The values in the table below are the densities of states near the Fermi level of 12 crystals of space group I4/mmm that contain silicon, calculated with LAK using VASP 6.6.1. The crystal structures themselves had been relaxed beforehand with r2SCAN. The mean atomic mass follows from the formula of each crystal and is not one of the calculated results.

```
crystal   mean atomic mass (u)  DOS within 0.2 eV of the Fermi level (states/eV per atom)
Co2NiSi6                 38.34                                                       0.23
Ti2NiSi6                 35.88                                                       0.40
NiRu2Si6                 47.70                                                       0.45
CaPd2Si2                 61.82                                                       0.49
ZrRu2Si2                 69.91                                                       0.33
ZrCo2Si2                 53.05                                                       0.39
ZrNi2Si2                 52.96                                                       0.55
NiIr2Si6                 67.96                                                       0.25
W2Si3                    90.39                                                       0.51
ZrCu2Si2                 54.90                                                       0.24
TiCo2Si2                 44.38                                                       0.46
NiPd2Si6                 48.89                                                       0.29
```

- The highest density of states near the Fermi level belongs to ZrNi2Si2 and the lowest density of states near the Fermi level belongs to Co2NiSi6, with values of 0.55 states/eV per atom and 0.23 states/eV per atom.
- Sorting the table by mean atomic mass does not bring the density of states near the Fermi level into any recognisable order.
- ZrCo2Si2 and ZrNi2Si2 have nearly the same mean atomic mass, 53.05 u and 52.96 u, yet their densities of states near the Fermi level differ clearly, at 0.39 states/eV per atom and 0.55 states/eV per atom.